## Calculated shear modulus, volume per atom and band gap of crystals that contain oxygen

The shear modulus, volume per atom and band gap of 6 crystals that contain oxygen were computed with revPBE+D3(BJ). Quantum ESPRESSO 7.5 was used for all runs, and the table shows the results.

| crystal | shear modulus (GPa) | volume per atom (Å³) | band gap (eV) |
|---|---|---|---|
| BaO (rock salt) | 37.2 | 21.47 | 2.2 |
| Ca4S3O (Pm-3m) | 47.8 | 20.36 | 2.2 |
| Ca4SO3 (Pm-3m) | 63.5 | 16.16 | 2.9 |
| SrO (rock salt) | 58.1 | 17.10 | 3.4 |
| CaO (rock salt) | 79.5 | 13.65 | 3.7 |
| MgO (rock salt) | 134.1 | 9.23 | 5.0 |

MgO has the highest shear modulus in the table, 134.1 GPa. BaO has the lowest, 37.2 GPa. There is no exception here. The crystals follow the opposite order in shear modulus to that in volume per atom. The series MgO 134.1 GPa, CaO 79.5 GPa, SrO 58.1 GPa, BaO 37.2 GPa replaces one element by the next one down its group. The shear modulus decreases at every step.